Using UPET with PET-OMat-S, we obtained the longitudinal speed of sound and maximum zone-centre phonon frequency without LO shift of 16 crystals that contain copper, listed below.

\begin{tabular}{lrr}
\hline
crystal & longitudinal speed of sound (km/s) & max. phonon at Γ, no LO shift (cm⁻¹) \\
\hline
CuPTe2 (R-3m) & 4.0 & 260.72 \\
TiAlCu (I4mm) & 6.2 & 296.20 \\
Cu2Pd5 (C2/m) & 4.4 & 208.99 \\
Al8Ni5Cu2Ru (Cmmm) & 6.3 & 379.53 \\
CuAu2Sn3 (Cm) & 3.3 & 205.68 \\
Co2CuAg3Sn2 (Amm2) & 3.5 & 190.43 \\
Co5CuTe8 (F-43m) & 3.8 & 234.07 \\
Ni2CuIr3 (P3m1) & 4.9 & 264.46 \\
GaCuHg2Se4 (I-4) & 3.4 & 221.81 \\
Ni3CuSn2Bi (Cm) & 3.8 & 226.58 \\
Al4CuRh5 (P4/mmm) & 6.1 & 384.41 \\
Al2CoCu (R3m) & 5.7 & 358.70 \\
CoNiCu (C2/m) & 5.6 & 280.05 \\
Ni3Cu5Pt2 (C2/m) & 4.8 & 259.24 \\
Co4NiCu2Ir (P2/m) & 5.2 & 290.19 \\
TiCu2Mo (Pmmm) & 5.3 & 257.45 \\
\hline
\end{tabular}

At the two ends of the longitudinal speed of sound range sit Al8Ni5Cu2Ru, with 6.3 km/s, and CuAu2Sn3, with 3.3 km/s. Crystals with a higher longitudinal speed of sound tend to have a higher maximum zone-centre phonon frequency without LO shift as well.

An exception appears for Cu2Pd5 and Co5CuTe8, where Cu2Pd5 has the higher longitudinal speed of sound (4.4 km/s against 3.8 km/s) but a lower maximum zone-centre phonon frequency without LO shift (208.99 cm⁻¹ against 234.07 cm⁻¹). We see the same departure for TiCu2Mo compared with CuPTe2. The longitudinal speed of sound is higher for TiCu2Mo (5.3 km/s against 4.0 km/s), yet the maximum zone-centre phonon frequency without LO shift is lower for TiCu2Mo (257.45 cm⁻¹ against 260.72 cm⁻¹).

The calculations say nothing about whether each of these crystals can be made, and a few are so far only on paper.